## Calculated mean nearest-neighbour distance and Debye temperature of crystals of space group P4_2/mmc

Below are 10 crystals of space group P4_2/mmc with their mean nearest-neighbour distance and Debye temperature, calculated with r2SCAN using VASP 6.6.1.

```
crystal,mean nearest-neighbour distance (Å),elastic Debye temperature (K)
SnSe,2.81,123.0
PdSe,2.45,171.1
PtSe,2.44,187.2
PbO,2.39,156.2
PdS,2.33,237.8
PtS,2.32,238.0
NiS,2.19,315.6
PdO,2.03,308.6
CuO,1.94,293.9
NiO,1.87,483.8
```

Ordering the crystals by rising mean nearest-neighbour distance puts them roughly in order of falling Debye temperature. NiS and CuO run the other way. The mean nearest-neighbour distance of NiS, at 2.19 Å, is larger than the 1.94 Å of CuO, yet the Debye temperature of NiS is higher, at 315.6 K against 293.9 K. The Debye temperature is highest for NiO (483.8 K) and lowest for SnSe (123.0 K).